Quantum ESPRESSO calculations at the PBEsol level supplied the formation energies of the 11 crystals of space group Fmm2 that contain nitrogen collected here. No calculation is behind the mean atomic mass. The formula of each crystal determines it.

```
crystal       formation energy (eV/atom)  mean atomic mass (u)
Ga2In2AsN3                         -0.11                  60.8
Hf4TaNb2VN8                        -1.59                  77.7
Ga2In2As3N                         -0.16                  76.0
Hf3Nb5N8                           -1.54                  69.5
WMo3N4                             -0.49                  66.0
Sc4AlGaIn2N8                       -1.12                  38.6
TaW7N8                             -0.43                  98.7
In8AsN7                             0.02                  68.2
TaNb7N8                            -1.37                  59.0
ZrHf6TaN8                          -1.84                  90.9
Rb2Ti2Cu2P3N                       -0.64                  50.1
```

Across the table, formation energies run from -1.84 eV/atom for ZrHf6TaN8 to 0.02 eV/atom for In8AsN7. Knowing the formation energy of a crystal here says little about its mean atomic mass. The 3 crystals that contain hafnium have a mean formation energy of -1.66 eV/atom, against -0.54 eV/atom for the rest.